## Calculated work function, mean nearest-neighbour distance and density of states near the Fermi level of films with (110) faces

This memo covers 17 films with (110) faces. Their work function, mean nearest-neighbour distance and density of states near the Fermi level were calculated with VASP 6.6.1 using PBEsol, and the results are tabulated below.

| crystal | crystal structure | film | work function (eV) | mean nearest-neighbour distance (Å) | DOS within 0.2 eV of the Fermi level (states/eV per atom) |
|---|---|---|---|---|---|
| BeOs2Si(110) | Heusler | 6.1 Å | 5.099 | 2.438 | 0.775 |
| CoNi3B2(110) | Fmm2 | 3.6 Å | 4.795 | 1.938 | 0.912 |
| NiO(110) | rock salt | 4.4 Å | 4.768 | 1.953 | 0.611 |
| BaSrCd2(110) | – | 11 Å, Ba at the surface | 2.516 | 3.391 | 1.013 |
| Ti2AlMo(110) | Heusler | 11.1 Å | 4.463 | 2.662 | 0.970 |
| MnPtSb(110) | half-Heusler | 10.9 Å | 4.620 | 2.606 | 0.371 |
| ScBi(110) | rock salt | 10.5 Å | 4.104 | 2.928 | 0.397 |
| CuPt2W(110) | P4/mmm | 5.9 Å | 5.062 | 2.652 | 0.592 |
| Al5CoNi4(110) | P4/mmm | 6.0 Å | 4.835 | 2.425 | 0.534 |
| LiPd(110) | CsCl type | 4.2 Å | 3.906 | 2.618 | 0.482 |
| FeCo(110) | Cmme | 9.1 Å | 4.527 | 2.350 | 1.030 |
| Al(110) | – | 7 Å, Al at the surface | 4.024 | 2.772 | 0.400 |
| LiIn4Au(110) | – | 9 Å, Li at the surface | 3.713 | 2.860 | 0.496 |
| Al4Co3(110) | C2/m | 10.9 Å | 4.449 | 2.323 | 1.000 |
| Sc2CdPd2Sb(110) | – | 9 Å, Cd at the surface | 3.959 | 2.660 | 0.536 |
| InN(110) | rock salt | 6.6 Å | 4.588 | 2.213 | 0.190 |
| LiLu2Pt(110) | Heusler | 9.6 Å | 3.375 | 2.876 | 0.860 |

Broadly, work function and mean nearest-neighbour distance move in opposite directions: where the work function is larger, the mean nearest-neighbour distance is usually smaller. This does not hold for every pair. CuPt2W(110) has the larger work function (5.062 eV against 4.449 eV for Al4Co3(110)), yet its mean nearest-neighbour distance is larger: 2.652 Å against 2.323 Å. Another exception concerns BeOs2Si(110) and NiO(110). Although BeOs2Si(110) has the larger work function of the two, 5.099 eV as opposed to 4.768 eV, its mean nearest-neighbour distance of 2.438 Å is larger than the 1.953 Å found for NiO(110). For the 3 entries that contain lithium, the mean work function is 3.665 eV. The remaining entries have a mean of 4.415 eV.